## Computed minimum direct gaps for a set of crystals that contain nitrogen

Calculated values (DD-PBE0, VASP) of the minimum direct gaps are tabulated for 7 crystals that contain nitrogen. Geometries: relaxed earlier with r2SCAN. Mean atomic masses are taken from the formulas, not from the calculations.

| crystal | structure | mean atomic mass (u) | minimum direct gap (eV) |
|---|---|---|---|
| HfTiN2O | I4mm | 54.1 | 2.349 |
| ZrHfN2O | I4mm | 62.7 | 3.334 |
| BeGeN2 | I-42d | 27.4 | 4.773 |
| KN3 | R-3m | 20.3 | 8.072 |
| Al4GaN5 | I-4 | 24.8 | 5.482 |
| Ba2AuN | R3m | 121.4 | 1.347 |
| MgGeN2 | I-42d | 31.2 | 4.213 |

Where the mean atomic mass is higher, the minimum direct gap is mostly smaller. ZrHfN2O and HfTiN2O run against this. ZrHfN2O has the higher mean atomic mass (62.7 u against 54.1 u), but its minimum direct gap, 3.334 eV, is larger than the 2.349 eV of HfTiN2O.